## Calculated mean nearest-neighbour distance, minimum optical phonon frequency and maximum zone-centre phonon frequency without LO shift across crystals that contain silicon

The table below lists mean nearest-neighbour distance, minimum optical phonon frequency and maximum zone-centre phonon frequency without LO shift for 18 crystals that contain silicon, all calculated with PET-OMAD-S in UPET 0.3.1.

```
crystal           mean nearest-neighbour distance (Å)  min. optical phonon at Γ (cm⁻¹)  max. phonon at Γ, no LO shift (cm⁻¹)
Ti3VSi2Ge2 (Pm)                                 2.487                              142                                   454
Si7GeC8 (R3m)                                   1.891                               94                                   889
HfSiC2 (P-4m2)                                  1.989                              208                                   765
Hf3Si2GeN8 (Pm)                                 1.851                              −70                                   941
NbWSi4 (P4/mmm)                                 2.623                              142                                   396
Pt2SiGe (Pmn2_1)                                2.459                               31                                   392
Si7Ge (P-43m)                                   2.359                              110                                   495
SrAl2Si2 (P-3m1)                                2.643                              116                                   362
Mo2Si3Ge (Amm2)                                 2.601                              182                                   388
Si7Sn3 (R3m)                                    2.415                               33                                   463
TaSi7C8 (P3m1)                                  1.904                               54                                   887
HgSiAsN (P3m1)                                  2.014                               57                                   912
ZrNbSi2 (Pmmm)                                  2.655                              −87                                   398
Si3P4 (I-43d)                                   2.261                              102                                   504
Si3Sn2C3 (P3m1)                                 2.033                             −267                                  1025
TiCoSi (Pnma)                                   2.368                              127                                   450
Si4GePbN8 (R3m)                                 1.886                              134                                   858
HfV3Si4 (Pmm2)                                  2.517                               98                                   429
```

The largest mean nearest-neighbour distance in the table belongs to ZrNbSi2 (2.655 Å), the smallest to Hf3Si2GeN8 (1.851 Å). For most of these crystals, a higher maximum zone-centre phonon frequency without LO shift goes along with a smaller mean nearest-neighbour distance. The tendency does not hold for Si3Sn2C3 and Si4GePbN8. The maximum zone-centre phonon frequency without LO shift is 1025 cm⁻¹ for Si3Sn2C3 and 858 cm⁻¹ for Si4GePbN8, while the mean nearest-neighbour distance is 2.033 Å and 1.886 Å respectively, so the mean nearest-neighbour distance of Si3Sn2C3 is larger. Negative numbers in this table are not errors. They stand for imaginary frequencies, and an imaginary frequency shows that the structure is not stable in the form given.